**Calculated maximum atomic spin moments for crystals of space group P-4m2**

I ran PBE calculations in SIESTA on 11 crystals of space group P-4m2, and the table below collects their maximum atomic spin moments. I used structures that had already been relaxed with PBEsol. The mean atomic mass is not a calculated result. It follows directly from the formula.

| crystal | mean atomic mass (u) | max. spin moment of an atom (μB) |
|---|---|---|
| Ti3NbO8 | 30 | 0.268 |
| Ti3Co8Mo | 59 | 0.355 |
| RbVCuN2 | 46 | 0.951 |
| Hf2TiMoO8 | 52 | 1.551 |
| Co4Ni3W | 74 | 1.817 |
| Ca2FeMoSi2 | 48 | 2.318 |
| Fe3Co2Cu7 | 61 | 2.765 |
| Fe2Co3Ni3 | 58 | 2.777 |
| MnCo4Ni3 | 58 | 3.004 |
| Mn2CuAgSb2 | 87 | 3.836 |
| Mn2NiCuBi2 | 108 | 4.020 |

On the whole, the maximum atomic spin moment follows the mean atomic mass: a higher mean atomic mass mostly comes with a larger maximum atomic spin moment. Ti3Co8Mo and Ca2FeMoSi2 do not fit the tendency. With 59 u against 48 u, Ti3Co8Mo has the higher mean atomic mass, while its maximum atomic spin moment of 0.355 μB is smaller than the 2.318 μB of Ca2FeMoSi2. Co4Ni3W compared with MnCo4Ni3 is a further case. Its mean atomic mass is higher (74 u vs. 58 u), and its maximum atomic spin moment is nevertheless smaller (1.817 μB vs. 3.004 μB).